# Calculated lattice parameter b, density and lattice parameter a of crystals of space group P2/m that contain carbon

The lattice parameter b, density and lattice parameter a of 7 crystals of space group P2/m that contain carbon follow, all computed in SevenNet with SevenNet-0.

```
crystal     b (Å)  density (g/cm³)  a (Å)
HfTaC2     3.2190            13.47   5.58
ZrHfCN     3.2770             9.87   5.68
Nb2Mo2CN3  3.0724             8.33   5.17
CrMoSe2C2  3.1094             6.22   5.16
MgPbB4C4   2.7990             4.62   4.63
MgCdB4C4   2.7721             3.66   4.69
MgZnB4C4   2.7690             3.20   4.69
```

At the top in lattice parameter a stands ZrHfCN with 5.68 Å, at the bottom MgPbB4C4 with 4.63 Å. Sorting by lattice parameter a roughly sorts by density too: the larger the lattice parameter a, the higher the density, on the whole. Not every pair follows the rule. The lattice parameter a of MgZnB4C4 is larger than that of MgPbB4C4, 4.69 Å against 4.63 Å, yet its density, 3.20 g/cm³, is lower than that of MgPbB4C4, 4.62 g/cm³. The mean lattice parameter a is 4.67 Å for the 3 crystals that contain boron and 5.40 Å for all others.